### Worked example with films that contain calcium and their electron affinity, minimum direct gap and ionisation energy

For this exercise we took 12 films that contain calcium and calculated their electron affinity, minimum direct gap and ionisation energy with PBEsol, using SIESTA 5.4.2. The results are in the table.

```
crystal            crystal structure                    film  electron affinity (eV)  minimum direct gap (eV)  ionisation energy (eV)
CaMg2Bi2(0001)                 P-3m1                  15.2 Å                    2.83                    0.558                     3.4
SrCaAl4Si4(11-20)                  –  8 Å, Sr at the surface                    3.02                    0.688                     3.3
Ca2NCl(11-20)                  P-3m1                   5.4 Å                    1.37                    0.771                     2.1
CaZn2SbAs(11-20)                P3m1                   6.4 Å                    3.24                    0.858                     4.0
CaAl2Si2(11-20)                    –  8 Å, Ca at the surface                    3.37                    0.880                     3.8
CaCu2S2(11-20)                 P-3m1                  11.5 Å                    2.39                    1.490                     3.9
CaZnCdSb2(11-20)                P3m1                   4.5 Å                    3.12                    1.547                     4.6
SrCaTi2O6(100)                 I-42m                  10.8 Å                    3.56                    2.619                     6.2
CaHfO2F2(11-20)                  R3m                   7.4 Å                    1.17                    4.406                     5.6
CaCl2(010)                      Pnnm                  12.8 Å                    2.35                    5.331                     7.6
CaSO4(110)                     F-43m                   6.0 Å                    1.95                    5.380                     7.3
CaF2(111)                   fluorite                  12.5 Å                    0.75                    7.375                     7.9
```

When we sorted the crystals by minimum direct gap, the ionisation energy mostly rose along with it: where the minimum direct gap was larger, the ionisation energy was usually higher too. The trend breaks for Ca2NCl(11-20) and CaMg2Bi2(0001). Although the minimum direct gap of Ca2NCl(11-20) is larger (0.771 eV, compared with 0.558 eV for CaMg2Bi2(0001)), the ionisation energy of Ca2NCl(11-20) is lower (2.1 eV, compared with 3.4 eV). Averaged over the 3 crystals that contain oxygen, the ionisation energy was 6.4 eV. Averaged over the others, it was 4.5 eV.